For 16 point defects in crystals that contain scandium, the substitution energy and maximum gap near the Fermi level were calculated with PBEsol using SIESTA, and the results are collected below.

```
crystal	crystal structure	defect	substitution energy (eV)	max. gap near the Fermi level (eV)
ScZnAlO4	R3m	Si-doped, cell of 28 atoms	3.101	3.11
ScInO3	R3c	Zn-doped, cell of 40 atoms	2.346	2.82
ScAlGa2N4	P-42m	Si-doped, cell of 32 atoms	1.528	2.54
ScAuO2	R-3m	Pb-doped, cell of 28 atoms	7.919	2.30
ScGa2InO6	P-3m1	Al-doped, cell of 30 atoms	-2.832	2.19
Sc2ZnSnO6	R3	Bi-doped, cell of 40 atoms	2.538	2.00
ScTa2AlO8	Imm2	W-doped, cell of 36 atoms	3.342	1.87
ScIn3O6	R3	Sn-doped, cell of 40 atoms	5.625	1.67
ScInCu2O4	P2/m	Cd-doped, cell of 32 atoms	1.471	1.57
Sc3In2N5	C2/m	Ca-doped, cell of 30 atoms	2.851	1.48
ScAl2InN4	R3m	Hg-doped, cell of 32 atoms	2.687	1.43
Sc2InN3	Immm	O-doped, +2.4% biaxial strain in the (001) plane, cell of 30 atoms	-2.003	1.20
ScIn2Cu3O6	C2/m	N-doped, cell of 36 atoms	3.836	1.18
Sc3GaInN5	Cm	Zr-doped, cell of 30 atoms	0.517	0.90
YSc2InN4	I-4m2	Ge-doped, −0.75% biaxial strain in the (001) plane, cell of 40 atoms	0.921	0.52
Sc2Sb2Te5Se	Cm	Sn-doped, cell of 30 atoms	2.651	0.27
```

Sorting the crystals by maximum gap near the Fermi level does not bring any clear order into the substitution energy. The substitution energy ranges from -2.832 eV for Al-doped ScGa2InO6 up to 7.919 eV for Pb-doped ScAuO2. The 3 crystals that contain gallium have a mean substitution energy of -0.262 eV, the others one of 2.868 eV.